Calculations with PET-OMat-S+D3(BJ) in UPET provided the bulk modulus, mean nearest-neighbour distance and Debye temperature for the 9 crystals that contain tellurium in the following table.

```json
[
  {"crystal": "Cu2HgSiTe4", "structure": "Ama2", "bulk modulus (GPa)": 54.33, "mean nearest-neighbour distance (Å)": 2.58, "elastic Debye temperature (K)": 189},
  {"crystal": "Cd4TeSeS2", "structure": "I-4", "bulk modulus (GPa)": 51.57, "mean nearest-neighbour distance (Å)": 2.59, "elastic Debye temperature (K)": 179},
  {"crystal": "Mg3ZnTeSe3", "structure": "P1", "bulk modulus (GPa)": 47.44, "mean nearest-neighbour distance (Å)": 2.53, "elastic Debye temperature (K)": 222},
  {"crystal": "CdHg4Te5", "structure": "I-4m2", "bulk modulus (GPa)": 40.71, "mean nearest-neighbour distance (Å)": 2.83, "elastic Debye temperature (K)": 141},
  {"crystal": "Cd2HgTe3", "structure": "I-4m2", "bulk modulus (GPa)": 37.93, "mean nearest-neighbour distance (Å)": 2.83, "elastic Debye temperature (K)": 129},
  {"crystal": "Sb2TeSeS", "structure": "C2/m", "bulk modulus (GPa)": 30.67, "mean nearest-neighbour distance (Å)": 2.83, "elastic Debye temperature (K)": 182},
  {"crystal": "Ga4Te5Se", "structure": "P1", "bulk modulus (GPa)": 28.96, "mean nearest-neighbour distance (Å)": 2.55, "elastic Debye temperature (K)": 192},
  {"crystal": "Ga2Te2Se", "structure": "Cc", "bulk modulus (GPa)": 28.58, "mean nearest-neighbour distance (Å)": 2.49, "elastic Debye temperature (K)": 200},
  {"crystal": "Ga2Te5", "structure": "I4/m", "bulk modulus (GPa)": 24.33, "mean nearest-neighbour distance (Å)": 2.72, "elastic Debye temperature (K)": 189}
]
```

For Debye temperature, the extremes are Mg3ZnTeSe3 with 222 K and Cd2HgTe3 with 129 K. On the whole, the Debye temperature runs against the mean nearest-neighbour distance, with a larger mean nearest-neighbour distance usually accompanied by a lower Debye temperature.

For Mg3ZnTeSe3 and Ga2Te2Se, the tendency is reversed. Although Mg3ZnTeSe3 has the larger mean nearest-neighbour distance (2.53 Å against 2.49 Å), its Debye temperature of 222 K is higher than that of Ga2Te2Se, 200 K. Averaged over the 3 crystals that contain cadmium, the Debye temperature is 150 K, compared with 196 K for the rest.